What follows is a table of transverse speed of sound, elastic constant C44 and longitudinal speed of sound for 13 crystals that contain lead, all of it calculated with SevenNet-0 in SevenNet 0.13.0.

```
crystal        structure  transverse speed of sound (km/s)  C44 (GPa)  longitudinal speed of sound (km/s)
KPb2         cubic Laves                              1.13         10                                 2.2
CsInPb2F6             R3                              1.02         10                                 2.1
YPbPS             P4/mmm                              2.22         17                                 4.3
SiPbO4             F-43m                              1.88         18                                 4.7
CdPbTeSe             R3m                              1.41         19                                 2.9
CdPbO3               R-3                              2.02         27                                 4.3
Pb7Se3S4            R-3m                              1.67         34                                 3.1
Sc2SnPbO6             R3                              2.87         48                                 5.7
Hf3Fe3Ge2Pb        P-62m                              1.82         50                                 3.6
Al2SnPbO6             R3                              3.06         50                                 5.7
ScAlSnPbO6            R3                              2.96         50                                 5.7
Sr2TiPbO6         P4/mmm                              3.46         64                                 6.1
Ba2Hf3PbO9        P4/mmm                              3.22         80                                 5.7
```

I see a general tendency for the longitudinal speed of sound to be higher when the transverse speed of sound is higher. It is a tendency, not a law. YPbPS and SiPbO4 break the pattern. With 2.22 km/s, YPbPS has the higher transverse speed of sound (against 1.88 km/s for SiPbO4), while its longitudinal speed of sound of 4.3 km/s is lower than the 4.7 km/s of SiPbO4. Sr2TiPbO6 has the highest longitudinal speed of sound here (6.1 km/s), while CsInPb2F6 sits at the other end with 2.1 km/s.